**Computed defect formation energy and maximum shift of a host atom for a set of point defects in crystals that contain aluminium**

This section reports the defect formation energy and maximum shift of a host atom of 13 point defects in crystals that contain aluminium. The values were calculated with SevenNet, using SevenNet-l3i5.

```
crystal      crystal structure                                                                                      defect  defect formation energy (eV)  max. shift of a host atom (Å)
AlWMo2                 Heusler                                                         Mo-on-Al antisite, cell of 32 atoms                          0.11                          0.016
Al4Ga3AsP6                 R3m                                  Al-on-Ga antisite (next to 1 As and 3 P), cell of 42 atoms                         -0.43                          0.020
Al7Cu                     C2/m                                                                Cu vacancy, cell of 31 atoms                          0.52                          0.045
Ga3AlN4                   P3m1                                           Al-on-Ga antisite (site 3 of 3), cell of 32 atoms                         -1.90                          0.059
TiTaAl4                   Amm2                                                  Al vacancy (site 4 of 4), cell of 35 atoms                          2.09                          0.094
AlGa3Sb3As                 R3m                                                         Sb-on-As antisite, cell of 32 atoms                          0.53                          0.158
AlB3P4                   P-4m2                                             P-on-B antisite (site 2 of 2), cell of 32 atoms                          0.94                          0.172
Sc3Al2InSb6               P4mm                                                  Al vacancy (site 1 of 2), cell of 47 atoms                          0.22                          0.217
ScAlGa6O12                  P1                                                  O vacancy (site 3 of 12), cell of 39 atoms                          4.06                          0.273
Al2GaN3                     Cm                                                   N vacancy (site 1 of 6), cell of 35 atoms                          4.43                          0.278
Al4C3                     R-3m  Al-on-C antisite (6-fold site), −1.5% biaxial strain in the (0001) plane, cell of 28 atoms                          4.98                          0.290
Al3In3AsP5                P3m1                                                           As interstitial, cell of 37 atoms                          2.12                          1.256
GaAlN2                    P3m1                                                           Al interstitial, cell of 37 atoms                          5.88                          1.393
```

The maximum shifts of a host atom roughly follow the defect formation energies, with the larger maximum shifts of a host atom found mostly among the crystals of higher defect formation energy. A counterexample is the Al vacancy in TiTaAl4, whose defect formation energy (2.09 eV) is higher than that of the Al vacancy in Sc3Al2InSb6 (0.22 eV) but whose maximum shift of a host atom (0.094 Å) is smaller than the value for the Al vacancy in Sc3Al2InSb6 (0.217 Å). The maximum shifts of a host atom range from 0.016 Å for the Mo-on-Al antisite in AlWMo2 to 1.393 Å for the Al interstitial in GaAlN2. All defects are taken as neutral. Their energies are given for exchange of atoms with the pure elements.